Ionisation energy, minimum direct gap and electron affinity of films that contain silver

Here are 8 films that contain silver with their ionisation energy, minimum direct gap and electron affinity. The values were calculated with HSEsol, using VASP 6.6.1. Before these calculations, the structures were relaxed with PBEsol, which is a different method from the one used for the values here.

```
crystal         crystal structure                     film  ionisation energy (eV)  minimum direct gap (eV)  electron affinity (eV)
CuAgO(100)                 P4_322                    4.4 Å                   6.236                    1.368                   4.868
AgBr(110)                       –  14 Å, Ag at the surface                   6.272                    2.042                   4.355
AgAuSe2(010)                    –   8 Å, Ag at the surface                   4.975                    0.694                   4.349
Ag2O(111)                   Pn-3m                    8.1 Å                   5.829                    1.582                   4.271
Ag2Se(100)             P2_12_12_1                    9.0 Å                   5.853                    1.819                   4.190
Li9AgO5(311)                    –  14 Å, Ag at the surface                   5.155                    2.128                   3.085
NaAgH2F4(010)                C2/m                    3.5 Å                   7.484                    5.040                   2.445
Rb2Ag5Br7(110)                  –  14 Å, Rb at the surface                   2.830                    2.050                   0.988
```

The electron affinity ranges from 0.988 eV for Rb2Ag5Br7(110) up to 4.868 eV for CuAgO(100). As a rough guide, the crystals whose minimum direct gap is larger are mostly the ones whose electron affinity is smaller. The tendency does not hold for AgBr(110) and Ag2O(111). Although AgBr(110) has a larger minimum direct gap (2.042 eV against 1.582 eV), its electron affinity (4.355 eV) is larger than that of Ag2O(111) (4.271 eV).